The table lists 16 crystals that contain mercury. For each one it gives the density, formation energy and mean nearest-neighbour distance. All values were calculated with PBE+D3(BJ) in CP2K.

```
crystal       structure  density (g/cm³)  formation energy (eV/atom)  mean nearest-neighbour distance (Å)
HgBiO2           P2_1/m            9.973                      −0.739                                2.225
HgBiO2             C2/m            9.283                      −0.737                                2.242
HgBiO2         P6_3/mmc            9.125                      −0.602                                2.303
ZnHgS2           P6_3mc            6.049                      −0.531                                2.392
Zn2Hg2Te2SeS       Pmm2            6.664                      −0.329                                2.532
ZnHgPI             P3m1            6.356                      −0.280                                2.556
Lu2HgS4          spinel            6.712                      −1.679                                2.592
Hg3SeS2           I-4m2            7.541                      −0.210                                2.594
Ag2Hg            P6/mmm           12.281                       0.089                                2.788
HgCdTe2           P-6m2            6.886                      −0.077                                2.854
Hg2AsBr            R-3m            9.094                      −0.114                                2.866
NaHgAs           P4/nmm            7.114                      −0.210                                2.870
Ag2HgSn           F-43m           10.685                       0.125                                3.000
Ca2Hg3Si           R-3m            8.471                      −0.287                                3.050
Ca2Hg3Ge           R-3m            8.637                      −0.368                                3.097
InHg2            I4/mmm           11.299                      −0.017                                3.199
```

Crystals with a larger mean nearest-neighbour distance tend to have a higher formation energy as well. The trend is not strict. For Ca2Hg3Ge the mean nearest-neighbour distance is 3.097 Å, for Ag2Hg it is 2.788 Å. So Ca2Hg3Ge has the larger mean nearest-neighbour distance. But the formation energy of Ca2Hg3Ge (−0.368 eV/atom) is lower than that of Ag2Hg (0.089 eV/atom).

For ZnHgPI and Lu2HgS4, the mean nearest-neighbour distance is close: 2.556 Å versus 2.592 Å. The formation energy is not close: −0.280 eV/atom versus −1.679 eV/atom. The formation energy is highest for Ag2HgSn (0.125 eV/atom) and lowest for Lu2HgS4 (−1.679 eV/atom).